## Point defects in crystals that contain caesium: calculated distance to the site's neighbours, change in volume per atom and maximum atomic spin moment

We report the distance to the site's neighbours, change in volume per atom and maximum atomic spin moment of 12 point defects in crystals that contain caesium. Every value results from a calculation with PBEsol in the unnamed code.

| crystal | crystal structure | defect | mean distance to neighbours (Å) | change in volume (%) | max. spin moment of an atom (μB) |
|---|---|---|---|---|---|
| CsEuSi4 | Pmmm | Sn-doped, cell of 24 atoms | 2.56 | 2.04 | 6.64 |
| CsCrS2 | R-3m | P-doped, cell of 28 atoms | 2.35 | 0.11 | 2.71 |
| CsNiCl3 | P6_3/mmc | 12.5% Cu | 2.43 | 0.44 | 1.45 |
| Cs2O | Pnnm | N-doped, cell of 24 atoms | 2.85 | 0.62 | 0.86 |
| CsIO3 | R3m | N-doped, cell of 45 atoms | 1.91 | 0.15 | 0.58 |
| Cs2LiGaH4F2 | C2/m | Ti-doped, cell of 40 atoms | 1.89 | 2.59 | 0.55 |
| Cs2NbCuSe4 | Fddd | 25% Zn | 2.44 | 0.99 | 0.27 |
| CsAgC2 | P4_2/mmc | As-doped, cell of 32 atoms | 1.73 | −0.59 | 0.24 |
| CsKAs2F12 | P-1 | 16.7% Si | 1.69 | −0.68 | 0.16 |
| CsGeBr3 | R3m | Al-doped, cell of 35 atoms | 2.60 | −1.88 | 0.14 |
| CsAuO | I4/mmm | 25% F | 2.69 | 3.17 | 0.14 |
| CsLaS2 | R-3m | Cd-doped, cell of 28 atoms | 2.79 | −1.92 | 0.11 |

The maximum atomic spin moment and the distance to the site's neighbours show no clear relation in this table.